# Calculated shear modulus, elastic constant C13 and transverse speed of sound of crystals of three elements

In the table I have put together the shear modulus, elastic constant C13 and transverse speed of sound of 10 crystals of three elements. I calculated every value myself in SevenNet 0.13.0 at the SevenNet-0 level.

```
crystal          shear modulus (GPa)  C13 (GPa)  transverse speed of sound (km/s)
HfWN2 (P-3m1)                  109.1     290.49                             2.679
TiCrC2 (R-3m)                  103.8     230.80                             4.299
Ti2Si3C5 (P3m1)                 59.9     144.53                             4.145
TiTaC2 (P4/mmm)                133.0     124.99                             3.692
B2PN (R3m)                      77.7      96.74                             4.958
BaZrN2 (R-3m)                   72.7      68.50                             3.332
AlInS3 (R-3)                    16.4      43.36                             2.045
Mg6ZnS7 (R-3m)                  32.8      42.50                             3.344
In5As4P (I-4)                   18.4      34.07                             1.878
Ga5InSb6 (R3)                   14.6      27.17                             1.657
```

When I compared the shear modulus with the elastic constant C13, a higher shear modulus was most of the time linked to a higher elastic constant C13. An example that breaks the pattern is TiTaC2 compared with TiCrC2. Its shear modulus (133.0 GPa) is higher than that of TiCrC2 (103.8 GPa), and still its elastic constant C13 (124.99 GPa) is lower than the 230.80 GPa of TiCrC2.